The table that follows gives calculated values of ionisation energy and band gap for 16 films with (110) faces. All calculations were run in the unnamed plane-wave code with PBEsol.

| crystal | crystal structure | film | ionisation energy (eV) | band gap (eV) |
|---|---|---|---|---|
| YPO4(110) | I4_1/amd | 4.9 Å | 7.4 | 4.54 |
| SrCl2(110) | fluorite | 12.2 Å | 6.1 | 4.61 |
| MgSiO3(110) | Cmcm | 10.3 Å | 6.1 | 3.34 |
| CsCl(110) | CsCl type | 14.4 Å | 5.5 | 4.51 |
| CdSiP2(110) | I-42d | 6.0 Å | 5.4 | 0.56 |
| CuCl(110) | zinc blende | 5.6 Å | 5.3 | 1.43 |
| GaP(110) | zinc blende | 21.1 Å | 5.3 | 0.95 |
| BeTe(110) | zinc blende | 13.9 Å | 5.2 | 1.41 |
| GaAlAs2(110) | I-42d | 10.0 Å | 5.1 | 0.68 |
| AlGaInP3(110) | C222_1 | 15.9 Å | 5.1 | 0.70 |
| TiPtSn2Te8(110) | – | 11 Å, Ti at the surface | 5.0 | 0.41 |
| ReMoTe2S2(110) | Imm2 | 10.1 Å | 4.7 | 0.15 |
| SrCaTe2(110) | P4/mmm | 9.7 Å | 4.5 | 1.70 |
| In2SbAs(110) | – | 9 Å, Sb at the surface | 4.5 | 0.61 |
| Pb4TeSe2S(110) | P4mm | 6.1 Å | 4.4 | 1.03 |
| SrCaSbI(110) | P4/mmm | 13.2 Å | 3.6 | 0.32 |

Crystals with a higher ionisation energy tend to have a larger band gap as well. A comparison of CdSiP2(110) with SrCaTe2(110) runs the other way. With 5.4 eV against 4.5 eV, the ionisation energy of CdSiP2(110) is higher, while its band gap, 0.56 eV against 1.70 eV, is smaller. Similar as they are in ionisation energy (5.5 eV for CsCl(110), 5.4 eV for CdSiP2(110)), these two crystals are far apart in band gap (4.51 eV and 0.56 eV). Within this set, SrCl2(110) shows the largest band gap and ReMoTe2S2(110) the smallest. Averaged over the 3 crystals that contain chlorine, the band gap is 3.52 eV, whereas the others average 1.26 eV.